Calculated Young's modulus and Debye temperature of crystals that contain germanium

This table covers 15 crystals that contain germanium. For each, it gives the Young's modulus and Debye temperature. We calculated them with MACE-MPA-0 in MACE.

| crystal | structure | Young's modulus (GPa) | elastic Debye temperature (K) |
|---|---|---|---|
| VW2Si3Ge3 | Cm | 331.9 | 522.56 |
| Mo3Ge | Pm-3n | 253.7 | 418.80 |
| ZrHfNbGeO8 | P222 | 227.1 | 520.27 |
| NiPdIr2Si3Ge | Pm | 191.5 | 366.11 |
| HfGe2SnO8 | C222 | 161.9 | 447.88 |
| LaNbGe2O8 | I-4m2 | 144.5 | 450.20 |
| Si9Ge | R3m | 121.0 | 516.58 |
| Ge4Sn3C3 | Cm | 87.7 | 291.55 |
| HfNiGe2 | Pmn2_1 | 87.1 | 239.53 |
| SiGe2Sn | Pmm2 | 73.6 | 274.68 |
| GeSn2C | P-4m2 | 71.8 | 250.63 |
| Cu2SiGeAs2S2 | R3m | 71.8 | 299.80 |
| BaSrCu2Ge6 | Amm2 | 54.5 | 220.20 |
| Ge3Pb | Cm | 43.9 | 176.39 |
| GeTe | R3m | 38.6 | 174.08 |

In this table, the Debye temperature of VW2Si3Ge3 is the highest, at 522.56 K. That of GeTe is the lowest, at 174.08 K. There is a trend between the Debye temperature and the Young's modulus. Crystals with a higher Debye temperature mostly show a higher Young's modulus. Si9Ge and Mo3Ge go against this trend. Si9Ge has the higher Debye temperature of the two, 516.58 K against 418.80 K. Yet its Young's modulus is lower: 121.0 GPa against 253.7 GPa. The Debye temperature of VW2Si3Ge3 (522.56 K) is close to that of Si9Ge (516.58 K). The Young's modulus is not. It is 331.9 GPa for VW2Si3Ge3 and 121.0 GPa for Si9Ge.